**Crystals of three elements: calculated Poisson's ratio, elastic constant C13 and Debye temperature**

For 8 crystals of three elements, the Poisson's ratio, elastic constant C13 and Debye temperature were calculated with PBEsol, using VASP, and are summarised in the table.

| crystal | Poisson's ratio | C13 (GPa) | elastic Debye temperature (K) |
|---|---|---|---|
| CsGeBr3 (R3m) | 0.2137 | 9.5 | 165.41 |
| LiGaS2 (R-3m) | 0.2204 | 23.7 | 447.42 |
| AgInTe2 (P-4m2) | 0.3621 | 39.1 | 157.14 |
| Al5CoNi4 (P4/mmm) | 0.3109 | 155.1 | 520.20 |
| HfNbN2 (P4/mmm) | 0.2767 | 124.6 | 565.93 |
| AgNO3 (R3c) | 0.3490 | 22.5 | 212.63 |
| Ga3InP4 (I-42m) | 0.2550 | 58.1 | 389.39 |
| HfSi5N8 (R-3m) | 0.2117 | 119.6 | 922.16 |

Crystals with a higher Debye temperature tend to have a higher elastic constant C13 as well, though not without exceptions. The tendency does not hold for AgNO3 compared with AgInTe2. With Debye temperature values of 212.63 K and 157.14 K, their elastic constants C13 are 22.5 GPa and 39.1 GPa, so the elastic constant C13 of AgNO3 is lower.

A further exception is found for HfSi5N8 and Al5CoNi4: HfSi5N8 has the higher Debye temperature (922.16 K against 520.20 K), yet its elastic constant C13 is lower (119.6 GPa against 155.1 GPa). If the table is divided, the 3 crystals that contain nitrogen give a mean Debye temperature of 566.91 K, and the others give 335.91 K.